Crystals that contain hafnium: density, elastic constant C11 and volume per atom

The following values of density, elastic constant C11 and volume per atom were calculated for 12 crystals that contain hafnium with PBE+D3(BJ), using VASP 6.6.1.

| crystal | structure | density (g/cm³) | C11 (GPa) | volume per atom (Å³) |
|---|---|---|---|---|
| ZrHf3P4I4 | P3m1 | 6.66 | 99 | 26.1 |
| HfTeS | P6_3mc | 7.46 | 84 | 25.1 |
| HfSe2 | P6_3mc | 7.56 | 118 | 24.6 |
| ZrHf3Se8 | P-3m1 | 7.18 | 120 | 24.3 |
| Hf2TeSeS2 | P3m1 | 7.26 | 109 | 23.9 |
| ZrHf2Se5S | P3m1 | 6.78 | 123 | 23.8 |
| Hf3Se5S | P3m1 | 7.47 | 126 | 23.8 |
| Hf4SeS7 | P3m1 | 6.43 | 143 | 21.9 |
| HfTaSe3S | P3m1 | 7.98 | 125 | 21.8 |
| HfTiSe3S | P3m1 | 6.30 | 116 | 21.8 |
| HfMoS4 | P-6m2 | 5.81 | 172 | 19.2 |
| HfSiSe | P4/nmm | 8.97 | 238 | 17.6 |

As a rule, though with exceptions, the crystals with a larger volume per atom have a lower elastic constant C11. The tendency does not hold for ZrHf2Se5S and HfTiSe3S. Although ZrHf2Se5S has the larger volume per atom, 23.8 Å³ compared with 21.8 Å³, its elastic constant C11 of 123 GPa is higher than the 116 GPa of HfTiSe3S. The highest elastic constant C11 in the table belongs to HfSiSe, at 238 GPa. The lowest elastic constant C11 belongs to HfTeS, at 84 GPa.